# Crystals of space group P4/mmm and their calculated density, Young's modulus and bulk modulus

For 19 crystals of space group P4/mmm, the table reports density, Young's modulus and bulk modulus as obtained from calculations with SevenNet-0. These calculations were carried out in SevenNet.

| crystal | density (g/cm³) | Young's modulus (GPa) | bulk modulus (GPa) |
|---|---|---|---|
| InAg2Ge | 8.414 | 7 | 72.4 |
| CeLuSn6 | 8.154 | 23 | 62.4 |
| Pb2SeS | 7.635 | 55 | 46.5 |
| Cs2LuTa2O8 | 6.714 | 57 | 56.2 |
| ScTaCo2 | 9.574 | 89 | 147.8 |
| Y2PS | 4.540 | 105 | 90.4 |
| Sr3MgO4 | 4.551 | 132 | 84.9 |
| TiPbSeO2 | 7.422 | 135 | 117.4 |
| Sr2ScBiO6 | 5.921 | 137 | 116.1 |
| VRuSi4 | 4.931 | 139 | 143.5 |
| TiNbCo6 | 8.646 | 155 | 190.1 |
| Y3InPN3 | 5.608 | 165 | 113.5 |
| La2VAlO6 | 6.378 | 167 | 166.5 |
| Zr2SnPbO6 | 6.766 | 171 | 161.0 |
| Mg2HfTiO6 | 4.964 | 191 | 183.6 |
| ZrHfPb2O6 | 8.852 | 193 | 161.9 |
| KLaZr2O6 | 5.194 | 201 | 159.4 |
| KSrNb2O6 | 5.034 | 215 | 169.6 |
| TiTaC2 | 9.753 | 344 | 280.5 |

The density ranges from 4.540 g/cm³ for Y2PS to 9.753 g/cm³ for TiTaC2. Knowing the bulk modulus of a crystal in this table says little about its density. With 161.0 GPa and 161.9 GPa, the bulk moduli of Zr2SnPbO6 and ZrHfPb2O6 are close. Their densities of 6.766 g/cm³ and 8.852 g/cm³ are not.